Crystals that contain lead, computed band gaps

Calculated band gaps for 17 crystals that contain lead follow. Method: PBE, program: GPAW 26.7.0. The crystal structures used here had been relaxed with r2SCAN. Mean atomic mass follows directly from composition and needs no calculation.

| crystal | structure | mean atomic mass (u) | band gap (eV) |
|---|---|---|---|
| ZnPbS2 | P4mm | 84.2 | 0.0 |
| ZnPbSe2 | P4mm | 107.6 | 0.0 |
| PbTiO3 | P4mm | 60.6 | 1.8 |
| Cs2CdPbCl6 | P4/mmm | 79.8 | 1.2 |
| CdPb3Se4 | C2/m | 131.2 | 0.7 |
| MgPbS2 | Pmmn | 73.9 | 1.2 |
| Sr2ZrPbO6 | Fm-3m | 57.0 | 2.7 |
| Pb4Te3Se | Pm-3m | 161.3 | 0.3 |
| Pd4Ge2SnPb | Pm | 112.1 | 0.0 |
| Cd3Pb3SeS5 | P3m1 | 99.8 | 0.6 |
| GePb4C3 | P-4m2 | 117.2 | 0.0 |
| ZrSnPb2O6 | Fm-3m | 72.0 | 2.5 |
| Pb2TeSe | P4/mmm | 155.2 | 0.3 |
| SrTi3Pb2O9 | Amm2 | 52.6 | 2.0 |
| ZrTi2Pb3O9 | Pmm2 | 63.5 | 2.1 |
| ZnPbTe2 | R-3m | 131.9 | 0.0 |
| HgPb3S4 | P3m1 | 118.8 | 0.8 |

In most pairs of crystals, the one with the larger band gap has the lower mean atomic mass. The tendency does not hold for CdPb3Se4 and ZnPbS2. Despite a larger band gap (0.7 eV against 0.0 eV), CdPb3Se4 has a higher mean atomic mass, 131.2 u against 84.2 u. For the 3 crystals that contain zirconium, the mean band gap comes to 2.4 eV. The other crystals give 0.6 eV.